## Crystals that contain zirconium: calculated elastic constant C13, bulk modulus and formation energy

This screening covered 8 crystals that contain zirconium. Their elastic constant C13, bulk modulus and formation energy were computed with PBEsol in the unnamed code and are collected in the table.

```
crystal     structure  C13 (GPa)  bulk modulus (GPa)  formation energy (eV/atom)
Zr5Se4           I4/m         60               83.93                       -1.23
Li2ZrWO6         P4/m         49              142.29                       -2.49
Ba3ZrHf2O9     P4/mmm         83              167.17                       -3.41
ZrTiCo2As2      P-4m2        108              172.38                       -0.90
ZrCo6Si6       P6/mmm        124              220.53                       -0.69
ZrTiC2          P-3m1        143              246.56                       -0.87
Zr2VC3          P-3m1        150              257.65                       -0.71
Zr2TiNbN4      P4/mmm        132              288.99                       -1.70
```

The highest elastic constant C13 in the table, 150 GPa, is found for Zr2VC3. At the other end, Li2ZrWO6 has the lowest elastic constant C13, 49 GPa. Sorting the table by elastic constant C13 shows the bulk modulus mostly increasing along with it. The rule does not hold for every pair. Although Zr5Se4 has the higher elastic constant C13 (60 GPa, compared with 49 GPa for Li2ZrWO6), its bulk modulus of 83.93 GPa is lower than the 142.29 GPa of Li2ZrWO6.